Listed here are 13 sheets that contain bromine together with their maximum atomic spin moment and band gap, which were obtained from PBE calculations in VASP 6.6.1.

```
crystal     max. spin moment of an atom (μB)  band gap (eV)
VCr3Br4O4                               2.90            0.0
V2BrClO2                                1.91            0.0
GdYBr6                                  6.77            2.3
VAsBr                                   1.01            0.0
Cd2FeCoBr8                              3.56            0.0
CrNiBr6                                 2.92            0.0
CdCuBr4                                 0.45            0.0
NiBr2                                   1.38            0.8
CrCoS2Br2                               2.81            0.0
CrBrO                                   2.87            0.6
CdFeBr4                                 3.49            0.0
V3CrBr4O4                               2.96            0.0
VBrN                                    1.14            0.0
```

For these entries, knowing the maximum atomic spin moment does not allow the band gap to be judged in any clear way. At the upper end of the range of maximum atomic spin moment lies GdYBr6 with 6.77 μB, and at the lower end CdCuBr4 with 0.45 μB.